Table of substitution energy, change in volume per atom, distance to the site's neighbours and density of states near the Fermi level: point defects in crystals that contain silicon

Calculated values of substitution energy, change in volume per atom, distance to the site's neighbours and density of states near the Fermi level follow for 10 point defects in crystals that contain silicon. Method: r2SCAN. Program: unnamed code.

```
crystal	crystal structure	defect	substitution energy (eV)	change in volume (%)	mean distance to neighbours (Å)	DOS within 0.4 eV of the Fermi level (states/eV per atom)
TaW2Si6	C2/m	Hf-doped, cell of 45 atoms	0.4	0.7	2.69	0.211
NiPtIr2Si4	Pm	Sb-doped, cell of 32 atoms	1.7	2.2	2.66	0.236
ZrTi3Si4	Cmc2_1	As-doped, cell of 32 atoms	0.3	0.4	2.63	0.371
MnCo2Si	Heusler	Sb-doped, cell of 32 atoms	1.8	2.8	2.51	0.290
NiSi2	fluorite	Ag-doped, cell of 24 atoms	0.7	0.8	2.47	0.211
FeCo2Si	Heusler	Ge-doped, cell of 32 atoms	0.9	0.7	2.46	0.305
FeSi	CsCl type	Ge-doped, cell of 32 atoms	1.4	1.0	2.39	0.437
Si2GeC	P6_3mc	N-doped, cell of 32 atoms	0.2	0.7	2.07	0.160
Si9C	R3m	B-doped, cell of 40 atoms	-0.9	0.3	2.00	0.083
Si3GeC2	I-4m2	B-doped, cell of 30 atoms	-0.5	1.0	1.99	0.167
```

The substitution energy ranges from -0.9 eV for B-doped Si9C to 1.8 eV for Sb-doped MnCo2Si. A larger change in volume per atom tends to go with a higher substitution energy, though not in every case. Not every pair follows the tendency. B-doped Si3GeC2 has a larger change in volume per atom than Ge-doped FeCo2Si (1.0 % and 0.7 %), but its substitution energy is lower (-0.5 eV and 0.9 eV).